Collected below are the formation energy and density of states near the Fermi level of 9 crystals of space group P4/nmm, obtained from LDA calculations carried out with VASP.

```
crystal	formation energy (eV/atom)	DOS within 0.2 eV of the Fermi level (states/eV per atom)
CdHgO2	-0.8545	0.131
YNiBC	-0.5832	0.193
LuNiBC	-0.6080	0.197
ZrCuGe2	-0.5756	0.412
ZrPtGe2	-0.7224	0.477
YFeAsO	-2.0842	0.482
TiMo2N	-1.0024	0.580
NdFeAsO	-1.9731	2.785
PrClO	-3.2875	3.366
```

A higher density of states near the Fermi level generally goes along with a lower formation energy in this table. A comparison of ZrCuGe2 with CdHgO2 runs the other way. With 0.412 states/eV per atom against 0.131 states/eV per atom, the density of states near the Fermi level of ZrCuGe2 is higher, while its formation energy, -0.5756 eV/atom against -0.8545 eV/atom, is higher. Taken together, the 4 crystals that contain oxygen reach a mean formation energy of -2.0498 eV/atom. For the remaining crystals the mean is -0.6983 eV/atom.